Computed minimum direct gap, electron affinity and ionisation energy across films that contain oxygen

This brief covers 8 films that contain oxygen. Their minimum direct gap, electron affinity and ionisation energy were calculated with HISS, run in the unnamed plane-wave code. The crystal structures had been relaxed beforehand with HSE06.

```
crystal           crystal structure    film  minimum direct gap (eV)  electron affinity (eV)  ionisation energy (eV)
Sr2TiO4(100)                 I4/mmm   3.9 Å                    4.771                   0.941                   5.575
MgNiO3(0001)                    R-3   4.5 Å                    4.034                   2.290                   6.324
Pb3O4(100)                     Pbam   6.8 Å                    3.429                   3.988                   7.151
La2MgHfO6(11-20)                R-3  11.4 Å                    5.874                   1.450                   7.260
HfO2(110)                    Pca2_1   3.6 Å                    6.494                   1.631                   8.027
SrTa2O6(11-20)                P-31m   5.3 Å                    6.825                   1.661                   8.374
ZnSiO3(11-20)                   R-3   7.1 Å                    5.713                   3.077                   8.790
CaWO4(101)                   I4_1/a   4.7 Å                    7.414                   1.601                   9.015
```

The minimum direct gap of CaWO4(101) is the largest in the table, at 7.414 eV, and that of Pb3O4(100) the smallest, at 3.429 eV. Where the ionisation energy is higher, the minimum direct gap is mostly larger too.

Pb3O4(100) and Sr2TiO4(100) run against this: Pb3O4(100) has the higher ionisation energy (7.151 eV against 5.575 eV), yet its minimum direct gap is smaller, 3.429 eV against 4.771 eV. The ionisation energy is almost equal for Pb3O4(100) and La2MgHfO6(11-20), at 7.151 eV and 7.260 eV, yet their minimum direct gap differs clearly, 3.429 eV against 5.874 eV.